We consider 10 crystals that contain oxygen. Their mean nearest-neighbour distance and band gap were calculated with GPAW 26.7.0 at the PBEsol+D3(BJ) level and are listed below.

| crystal | structure | mean nearest-neighbour distance (Å) | band gap (eV) |
|---|---|---|---|
| AlHO2 | Pnnm | 1.3841 | 6.16 |
| AlHO2 | Pmn2_1 | 1.3586 | 6.11 |
| SiO2 | rutile | 1.7699 | 5.36 |
| Al2GaInO6 | R3 | 1.9082 | 3.11 |
| Na5Li3O4 | P-43m | 2.2247 | 2.88 |
| AlBiO3 | cubic perovskite | 2.0232 | 1.59 |
| GeO2 | rutile | 1.8857 | 1.57 |
| ZnO | P4_2/mnm | 1.9267 | 0.73 |
| Ag3IO | Pm-3m | 2.4313 | 0.00 |
| Cu3IO | Pm-3m | 2.2290 | 0.00 |

On the whole, the crystals with the larger band gap are those with the smaller mean nearest-neighbour distance. Compare Na5Li3O4 with GeO2. The band gap is larger for Na5Li3O4 (2.88 eV, against 1.57 eV), while the mean nearest-neighbour distance of Na5Li3O4 is larger (2.2247 Å, against 1.8857 Å). Averaged over the 4 crystals that contain aluminium, the band gap is 4.24 eV. For the remaining crystals the mean is 1.76 eV.